**Overview of minimum direct gaps for crystals that contain oxygen**

For 9 crystals that contain oxygen, the table lists minimum direct gaps. These are calculated values, obtained with PBEsol in ABINIT. The mean atomic masses come straight from the chemical formulae rather than from the calculations.

```
crystal	minimum direct gap (eV)	mean atomic mass (u)
SiO2 (P3_121)	6.1	20.0
NaLiV2O6 (C2/c)	3.2	22.8
YAlGa2O6 (R3)	3.5	35.1
LaAlO3 (R-3c)	4.0	42.8
Sr2LiReO6 (Fm-3m)	1.9	46.4
KLaSn2O6 (P4/mmm)	2.0	51.1
KNaTa2O6 (Amm2)	2.4	52.0
ZrHf2TiO8 (Pm)	3.0	52.0
BaSn2PbO6 (Amm2)	1.6	67.8
```

In most cases a higher mean atomic mass goes with a smaller minimum direct gap, although there are exceptions. There are exceptions, such as ZrHf2TiO8 compared with Sr2LiReO6. The mean atomic mass is higher for ZrHf2TiO8, at 52.0 u rather than 46.4 u, and yet the minimum direct gap is larger, at 3.0 eV rather than 1.9 eV. There's a further case with LaAlO3 and NaLiV2O6. Of the two, LaAlO3 has the higher mean atomic mass, 42.8 u compared with 22.8 u, but its minimum direct gap of 4.0 eV is larger than the 3.2 eV of NaLiV2O6.

The calculations don't establish that all of these crystals can be made. Some are purely hypothetical.